Calculation setup: PET-OMat-S, code UPET 0.3.1. The table gives transverse speed of sound, density and Poisson's ratio for 7 crystals of space group P3m1.

<table>
<tr><th>crystal</th><th>transverse speed of sound (km/s)</th><th>density (g/cm³)</th><th>Poisson's ratio</th></tr>
<tr><td>Ni3CuAg2</td><td>2.21</td><td>9.4</td><td>0.351</td></tr>
<tr><td>Ta2NbMoP4</td><td>3.72</td><td>9.0</td><td>0.237</td></tr>
<tr><td>AlCuAg</td><td>2.08</td><td>7.3</td><td>0.366</td></tr>
<tr><td>Nb4V2C3N3</td><td>3.92</td><td>7.2</td><td>0.318</td></tr>
<tr><td>SiGe3Pb2</td><td>1.89</td><td>6.2</td><td>0.284</td></tr>
<tr><td>Ga4In2Sb3As3</td><td>2.25</td><td>5.3</td><td>0.259</td></tr>
<tr><td>MgCdCu2O4</td><td>2.20</td><td>5.2</td><td>0.394</td></tr>
</table>

Density ranges from 5.2 g/cm³ for MgCdCu2O4 to 9.4 g/cm³ for Ni3CuAg2. Sorted by density, the transverse speed of sound values are scattered without a clear pattern. The density of AlCuAg (7.3 g/cm³) is close to that of Nb4V2C3N3 (7.2 g/cm³). Their transverse speed of sound values, 2.08 km/s and 3.92 km/s, are not.